The following table holds calculated distance to the site's neighbours and change in volume per atom for 9 aluminium-doped crystals that contain germanium. The calculations used GFN1-xTB and were run in tblite.

```json
[
  {"crystal": "SiGe7", "crystal structure": "R3m", "defect": "Al-doped, cell of 32 atoms", "mean distance to neighbours (Å)": 2.503, "change in volume (%)": 0.70},
  {"crystal": "Si3Ge5", "crystal structure": "P-43m", "defect": "Al-doped, cell of 32 atoms", "mean distance to neighbours (Å)": 2.504, "change in volume (%)": 0.70},
  {"crystal": "Si5Ge7Sn2", "crystal structure": "Imm2", "defect": "Al-doped, cell of 28 atoms", "mean distance to neighbours (Å)": 2.532, "change in volume (%)": 0.70},
  {"crystal": "Ge", "crystal structure": "P6_3/mmc", "defect": "Al-doped, cell of 32 atoms", "mean distance to neighbours (Å)": 2.506, "change in volume (%)": 0.44},
  {"crystal": "SiGe2Sn", "crystal structure": "P3m1", "defect": "Al-doped, cell of 32 atoms", "mean distance to neighbours (Å)": 2.472, "change in volume (%)": -1.20},
  {"crystal": "SiGe", "crystal structure": "R3m", "defect": "Al-doped, +0.5% biaxial strain in the (0001) plane, cell of 32 atoms", "mean distance to neighbours (Å)": 2.447, "change in volume (%)": 0.54},
  {"crystal": "Si3Ge2Sn", "crystal structure": "P3m1", "defect": "Al-doped, cell of 24 atoms", "mean distance to neighbours (Å)": 2.499, "change in volume (%)": 0.74},
  {"crystal": "SiGe4", "crystal structure": "R-3m", "defect": "Al-doped, cell of 30 atoms", "mean distance to neighbours (Å)": 2.504, "change in volume (%)": 0.40},
  {"crystal": "GeSiC2", "crystal structure": "R3m", "defect": "Al-doped, cell of 28 atoms", "mean distance to neighbours (Å)": 2.085, "change in volume (%)": 1.11}
]
```

The largest distance to the site's neighbours in the table belongs to Al-doped Si5Ge7Sn2, the smallest distance to the site's neighbours to Al-doped GeSiC2. In this table, the distance to the site's neighbours and the change in volume per atom are not related in any clear way.